**Films with (100) faces: band gap and electron affinity**

The table lists the band gap and electron affinity of 8 films with (100) faces. All values were calculated with PBEsol in GPAW.

```
crystal         crystal structure             film  band gap (eV)  electron affinity (eV)
MgF2(100)                  rutile            4.6 Å            6.5                     2.9
MgPbO2(100)                P4/nmm            8.0 Å            1.8                     3.2
SiGe2(100)                   Imma  7.9 Å, H-capped            1.1                     3.4
Cd3Te2Se(100)                Imm2            4.5 Å            2.0                     3.5
In3AsP2(100)                I-4m2            4.2 Å            1.6                     3.6
In2BSb3(100)                 Imm2            4.2 Å            0.8                     3.9
AlGa2As2P(100)              I-4m2            7.9 Å            1.0                     4.1
ZnCd2SeS2(100)              I-4m2            8.1 Å            1.5                     4.2
```

Of all crystals listed, ZnCd2SeS2(100) has the largest electron affinity (4.2 eV). MgF2(100) has the smallest electron affinity (2.9 eV). Crystals with a larger band gap tend to have a smaller electron affinity. The trend is not strict. The trend does not hold for In3AsP2(100) and SiGe2(100). In3AsP2(100) has a larger band gap than SiGe2(100) (1.6 eV and 1.1 eV). Its electron affinity of 3.6 eV is still larger than the 3.4 eV of SiGe2(100).